## Selected crystals that contain nickel and their calculated mean nearest-neighbour distance and elastic constant C11

The table below lists the mean nearest-neighbour distance and elastic constant C11 of 9 crystals that contain nickel. All values were calculated with PET-OMat-S in UPET.

| crystal | structure | mean nearest-neighbour distance (Å) | C11 (GPa) |
|---|---|---|---|
| NaNi4Sb12 | Im-3 | 2.652 | 131.10 |
| In3Ni6Cu2Ag | P-6m2 | 2.543 | 172.93 |
| Ni7Sn4 | P-6m2 | 2.514 | 225.51 |
| FeNi9 | P-6m2 | 2.484 | 303.06 |
| Co2Ni2Pd | R-3m | 2.478 | 324.00 |
| Ni2SbBr | P-4m2 | 2.457 | 73.04 |
| TaNiSi | half-Heusler | 2.450 | 278.04 |
| TaNi6Si3Ge3 | P-6m2 | 2.432 | 233.32 |
| NiPdRuSi6 | P3m1 | 2.396 | 176.69 |

In the present set, the mean nearest-neighbour distance offers no clear indication of the elastic constant C11. For Ni2SbBr the mean nearest-neighbour distance is 2.457 Å and for TaNiSi it is 2.450 Å, almost the same value, while the elastic constant C11 amounts to 73.04 GPa for the former and 278.04 GPa for the latter. The mean nearest-neighbour distance ranges from 2.396 Å for NiPdRuSi6 to 2.652 Å for NaNi4Sb12.